Below are density and mean nearest-neighbour distance of 9 crystals that contain silver. We calculated them with CP2K at the LDA level.

```
crystal,structure,density (g/cm³),mean nearest-neighbour distance (Å)
AgPN2,I-42d,6.496,1.81
Zn2AlAgO4,I-42m,5.838,1.87
Al2GaAg3Se6,C2,5.401,2.45
CuAgHgSnSe4,I-4,6.687,2.45
AlAg,Pmmn,7.128,2.66
Cu2AgSn,Pmm2,9.734,2.69
InAgTeSe,P1,7.580,2.76
MgCdAg2,Heusler,8.372,2.83
AlAgSb2Te5,P3m1,6.791,2.91
```

The highest density in the table belongs to Cu2AgSn, at 9.734 g/cm³. The lowest belongs to Al2GaAg3Se6, at 5.401 g/cm³. Crystals with a higher density mostly have a larger mean nearest-neighbour distance as well.

Compare Cu2AgSn (density 9.734 g/cm³, mean nearest-neighbour distance 2.69 Å) with AlAgSb2Te5 (density 6.791 g/cm³, mean nearest-neighbour distance 2.91 Å). Here the crystal with the higher density has the smaller mean nearest-neighbour distance. 4 crystals in the table contain aluminium. Their mean density is 6.290 g/cm³, compared with 7.774 g/cm³ for the remaining ones.

Measured volumes are usually a bit larger than those from LDA. So densities from LDA are usually a bit too high. Whether each of these crystals can be made is an open question here. These calculations do not answer it. Some have never been made.